The minimum optical phonon frequency and Debye temperature of 12 crystals of space group P-4m2 were calculated with SevenNet-l3i5, using SevenNet, and are collected in the table.

| crystal | min. optical phonon at Γ (cm⁻¹) | elastic Debye temperature (K) |
|---|---|---|
| TiAlN2 | 249.0 | 636 |
| CdCuO2 | 128.2 | 285 |
| TiAlP2 | 115.4 | 371 |
| Al4AsP3 | 96.2 | 458 |
| GaInP2 | 94.7 | 340 |
| TiFeNi3Pd3 | 86.7 | 359 |
| SiGeSn2 | 74.9 | 234 |
| TiAlAs2 | 61.5 | 215 |
| GaInSb2 | 42.1 | 172 |
| In6SbAs2P3 | 37.2 | 238 |
| In4Sb3P | 32.1 | 179 |
| GaTlSb2 | 30.7 | 134 |

On the whole, the minimum optical phonon frequency is higher where the Debye temperature is higher. Al4AsP3 and CdCuO2 go against this: Al4AsP3 has the higher Debye temperature (458 K against 285 K), yet its minimum optical phonon frequency is lower (96.2 cm⁻¹ against 128.2 cm⁻¹). Along TiAlN2 249.0 cm⁻¹, TiAlP2 115.4 cm⁻¹, TiAlAs2 61.5 cm⁻¹, where one element moves down its group, the minimum optical phonon frequency falls throughout.